A table of ionisation energy and electron affinity for films that contain nitrogen

The table below lists the ionisation energy and electron affinity of 11 films that contain nitrogen, all calculated with r2SCAN in VASP. Before these calculations, the structures had been relaxed with another method, PBEsol.

```json
[
  {"crystal": "AlGaInN3(100)", "crystal structure": "C2/m", "film": "22.5 Å", "ionisation energy (eV)": 6.7, "electron affinity (eV)": 6.425},
  {"crystal": "InN(10-10)", "crystal structure": "wurtzite", "film": "9.2 Å", "ionisation energy (eV)": 5.3, "electron affinity (eV)": 4.768},
  {"crystal": "AlBN2(010)", "crystal structure": "Pmn2_1", "film": "20.2 Å", "ionisation energy (eV)": 4.8, "electron affinity (eV)": 4.657},
  {"crystal": "AlInSbN(11-20)", "crystal structure": "P3m1", "film": "3.9 Å", "ionisation energy (eV)": 5.3, "electron affinity (eV)": 3.453},
  {"crystal": "Sc3Ga2N5(100)", "crystal structure": "C2/m", "film": "9.0 Å", "ionisation energy (eV)": 4.4, "electron affinity (eV)": 3.261},
  {"crystal": "Sc3AlN4(100)", "crystal structure": "I4/mmm", "film": "11.0 Å", "ionisation energy (eV)": 3.7, "electron affinity (eV)": 2.911},
  {"crystal": "SrZnNF(100)", "crystal structure": "P4/nmm", "film": "5.5 Å", "ionisation energy (eV)": 3.5, "electron affinity (eV)": 2.513},
  {"crystal": "AlB2N3(110)", "crystal structure": "–", "film": "8 Å, Al at the surface", "ionisation energy (eV)": 2.8, "electron affinity (eV)": 2.482},
  {"crystal": "YScInN3(100)", "crystal structure": "C2/m", "film": "14.7 Å", "ionisation energy (eV)": 3.2, "electron affinity (eV)": 2.363},
  {"crystal": "MgSiN2(100)", "crystal structure": "Pna2_1", "film": "13.2 Å", "ionisation energy (eV)": 5.0, "electron affinity (eV)": 2.280},
  {"crystal": "YScAlN3(11-20)", "crystal structure": "P3m1", "film": "9.5 Å", "ionisation energy (eV)": 3.2, "electron affinity (eV)": 1.920}
]
```

As a rule, though not without exceptions, the crystals whose electron affinity is larger also have a higher ionisation energy. One exception is worth pointing out: Sc3AlN4(100) has a larger electron affinity than MgSiN2(100) (2.911 eV against 2.280 eV), but its ionisation energy is lower, 3.7 eV compared with 5.0 eV. The 4 crystals that contain indium have a mean electron affinity of 4.252 eV, while the rest average 2.861 eV.